### Computed formation energy and electronic permittivity for a set of crystals with the rock-salt structure

In this example, 18 crystals with the rock-salt structure are compared. Their formation energy and electronic permittivity were calculated with PBE, using VASP 6.6.1.

\begin{tabular}{lrr}
\hline
crystal & formation energy (eV/atom) & electronic relative permittivity \\
\hline
NaBr & -1.65 & 2.826 \\
CaSe & -2.03 & 5.619 \\
NaH & -0.19 & 3.116 \\
NaF & -2.72 & 1.852 \\
LiF & -2.96 & 2.050 \\
KF & -2.72 & 1.955 \\
RbF & -2.67 & 2.060 \\
KI & -1.59 & 2.798 \\
CsCl & -2.00 & 2.365 \\
SrS & -2.15 & 4.651 \\
BaSe & -2.08 & 5.298 \\
MgSe & -1.24 & 6.573 \\
MgTe & -0.81 & 8.877 \\
BeS & -0.50 & 9.001 \\
CaO & -2.97 & 3.782 \\
TlCl & -1.04 & 4.073 \\
ZnO & -1.29 & 5.540 \\
GaN & 0.01 & 8.508 \\
\hline
\end{tabular}

For GaN, the formation energy is highest in the table, at 0.01 eV/atom. For CaO, it is lowest, at -2.97 eV/atom. It can be seen that formation energy and electronic permittivity mostly rise together: the crystals with a higher formation energy usually have a higher electronic permittivity.

The trend does not hold everywhere. Compared with CaSe, NaH has a higher formation energy (-0.19 eV/atom against -2.03 eV/atom), but its electronic permittivity is lower (3.116 against 5.619). CaSe and CsCl have nearly the same formation energy, -2.03 eV/atom and -2.00 eV/atom, but clearly different values of electronic permittivity: 5.619 for CaSe and 2.365 for CsCl.